Band gap, formation energy and density for crystals that contain sulfur

For 13 crystals that contain sulfur we ran PBE calculations in VASP. The table shows the resulting band gap, formation energy and density.

| crystal | band gap (eV) | formation energy (eV/atom) | density (g/cm³) |
|---|---|---|---|
| Li2CdSiS4 (I-4) | 3.1 | -0.9787 | 2.8 |
| Ge3SeS5 (C2) | 2.0 | -0.3195 | 2.8 |
| NaTaS3 (R3c) | 1.1 | -0.9266 | 4.6 |
| Zn3CdSe2S2 (Pm) | 0.8 | -0.6801 | 4.7 |
| Ba2ZrS4 (I4/mmm) | 0.6 | -1.9083 | 4.1 |
| ZnBeS2 (R-3m) | 0.3 | -0.4634 | 4.0 |
| HfV2MoS8 (Cmmm) | 0.0 | -0.8103 | 4.5 |
| TiAgS2 (R3m) | 0.0 | -0.8244 | 5.1 |
| HfS (WC type) | 0.0 | -1.5061 | 10.2 |
| Ti3SeS2 (P-6m2) | 0.0 | -1.3548 | 5.1 |
| MgHg3Te2S2 (P3m1) | 0.0 | -0.3986 | 6.4 |
| In3Ge2BiS8 (C222) | 0.0 | -0.2885 | 4.9 |
| Hg4TeSeS2 (R3m) | 0.0 | -0.1278 | 7.4 |

On the whole, a higher density goes with a smaller band gap in this table. Expect some exceptions. An example that breaks the pattern: NaTaS3 (density 4.6 g/cm³, band gap 1.1 eV) and ZnBeS2 (density 4.0 g/cm³, band gap 0.3 eV). Although the density of NaTaS3 is higher, its band gap is larger.

With PBE, expect volumes a little above the measured ones and densities a little below.